Notes on elastic constant C11, minimum optical phonon frequency, c-axis product of resistivity and mean free path and basal-plane Drude plasma energy of crystals that contain aluminium

Below are the elastic constant C11, minimum optical phonon frequency, c-axis product of resistivity and mean free path and basal-plane Drude plasma energy for 8 crystals that contain aluminium. All values are my own calculations, done with PBEsol in VASP.

```
crystal	structure	C11 (GPa)	min. optical phonon at Γ (cm⁻¹)	c-axis product of resistivity and mean free path (×10⁻¹⁶ Ω m²)	basal-plane Drude plasma energy (eV)
AlCuAu2	I-4m2	184.51	84	16.1	7.0
SrMg2AlIn	I4mm	42.52	92	14.9	4.8
Ta2Al3Co	R-3m	331.74	106	11.8	3.5
Al3NiRhRu	P4mm	319.96	122	25.5	4.6
AlRh2Ir	P4/mmm	488.70	123	8.6	6.4
Al3Ni2Ru	P-3m1	314.67	157	10.1	5.1
TiAl2Cu	P4/mmm	212.69	163	9.7	4.2
Al2Ni	P-3m1	173.04	170	8.8	6.3
```

Sorting by minimum optical phonon frequency roughly reverses the order by c-axis product of resistivity and mean free path, since higher minimum optical phonon frequencies tend to come with smaller c-axis products of resistivity and mean free path. Al3NiRhRu and SrMg2AlIn go against this. Al3NiRhRu has the higher minimum optical phonon frequency of the two, 122 cm⁻¹ compared with 92 cm⁻¹, but its c-axis product of resistivity and mean free path, 25.5 ×10⁻¹⁶ Ω m², is larger than the 14.9 ×10⁻¹⁶ Ω m² of SrMg2AlIn. I see the same break in the pattern for TiAl2Cu compared with AlRh2Ir. TiAl2Cu has a higher minimum optical phonon frequency, 163 cm⁻¹ to 123 cm⁻¹, while its c-axis product of resistivity and mean free path (9.7 ×10⁻¹⁶ Ω m²) is larger than that of AlRh2Ir (8.6 ×10⁻¹⁶ Ω m²). Similar minimum optical phonon frequency does not mean similar c-axis product of resistivity and mean free path here: Al3NiRhRu (122 cm⁻¹, 25.5 ×10⁻¹⁶ Ω m²) and AlRh2Ir (123 cm⁻¹, 8.6 ×10⁻¹⁶ Ω m²).